Using the unnamed code with r2SCAN, net spin moments per atom were computed for 19 crystals of space group Pmmm, and these values make up the table below. All geometries come from an earlier relaxation with PBE. Unlike the other columns, the mean atomic mass comes from the chemical formula, not from the calculations.

<table>
<tr><th>crystal</th><th>net moment per atom (μB)</th><th>mean atomic mass (u)</th></tr>
<tr><td>MnCoPdPt</td><td>0.000</td><td>103.8</td></tr>
<tr><td>HfTi2VO8</td><td>0.083</td><td>37.8</td></tr>
<tr><td>HfTi2VS8</td><td>0.085</td><td>48.5</td></tr>
<tr><td>HfTi2VSe8</td><td>0.098</td><td>79.7</td></tr>
<tr><td>TiV3O8</td><td>0.250</td><td>27.4</td></tr>
<tr><td>BaSrZrMnO6</td><td>0.300</td><td>46.7</td></tr>
<tr><td>Cr3NiC4</td><td>0.659</td><td>32.8</td></tr>
<tr><td>CoAgPdPt</td><td>0.687</td><td>117.1</td></tr>
<tr><td>NbCr3C4</td><td>0.767</td><td>37.1</td></tr>
<tr><td>Cr3FeC4</td><td>0.886</td><td>32.5</td></tr>
<tr><td>CoNiPdPt</td><td>0.972</td><td>104.8</td></tr>
<tr><td>FePt3</td><td>1.063</td><td>160.3</td></tr>
<tr><td>Fe2Ni5Pt</td><td>1.343</td><td>75.0</td></tr>
<tr><td>Mn2AlGa</td><td>1.344</td><td>51.6</td></tr>
<tr><td>Fe2CoNi5</td><td>1.427</td><td>58.0</td></tr>
<tr><td>FeCoPd2</td><td>1.494</td><td>81.9</td></tr>
<tr><td>Fe2Co3Ni3</td><td>1.661</td><td>58.1</td></tr>
<tr><td>Fe5Ni4Pt</td><td>1.784</td><td>70.9</td></tr>
<tr><td>Fe6Co5Ni</td><td>2.328</td><td>57.4</td></tr>
</table>

Comparing mean atomic mass with net spin moment per atom row by row, no consistent pattern appears. Going down a group for a single element gives the series HfTi2VO8 0.083 μB, HfTi2VS8 0.085 μB, HfTi2VSe8 0.098 μB, along which the net spin moment per atom increases at every step.